### Comparison of density and mean nearest-neighbour distance across crystals of space group P4/mbm

For 15 crystals of space group P4/mbm, the density and mean nearest-neighbour distance were calculated with PET-MAD-S 1.6, using UPET 0.3.1, and the results are collected in the following table. The mean atomic mass is included for reference. It is fixed by the formula and does not come from the calculations.

```
crystal,mean atomic mass (u),density (g/cm³),mean nearest-neighbour distance (Å)
CsPbI3,144.16,4.86,3.3527
CsSnI3,126.46,4.43,3.3057
KBaI3,111.43,3.41,3.4745
KSrI3,101.48,3.49,3.3358
Ge2Sn3,100.28,6.92,3.0008
KCaI3,91.98,3.50,3.2251
Pb2CBr2O3,79.28,6.55,2.0253
Zr2TiSi2,57.30,5.37,2.5954
RbSrCl3,55.89,2.72,2.9726
Sr2HfRuO6,55.08,7.15,2.1271
SrSnO3,50.87,6.36,2.1627
LuB2C2,44.12,7.50,1.7338
LaB4,36.43,5.38,1.9785
K3SiH7,13.86,1.66,2.0182
Na3SiH7,9.46,1.51,1.8808
```

At one end of the range lies LuB2C2, whose density of 7.50 g/cm³ is the highest in the table. At the other end lies Na3SiH7, with 1.51 g/cm³. The mean nearest-neighbour distance and the density appear to vary independently of each other in this set. If the crystals that contain oxygen are taken separately, 3 in number, their mean density is found to be 6.69 g/cm³, compared with 4.23 g/cm³ for the remainder. A similar mean nearest-neighbour distance does not guarantee a similar density. For Ge2Sn3 and RbSrCl3, the mean nearest-neighbour distance is 3.0008 Å and 2.9726 Å, but the density is 6.92 g/cm³ and 2.72 g/cm³.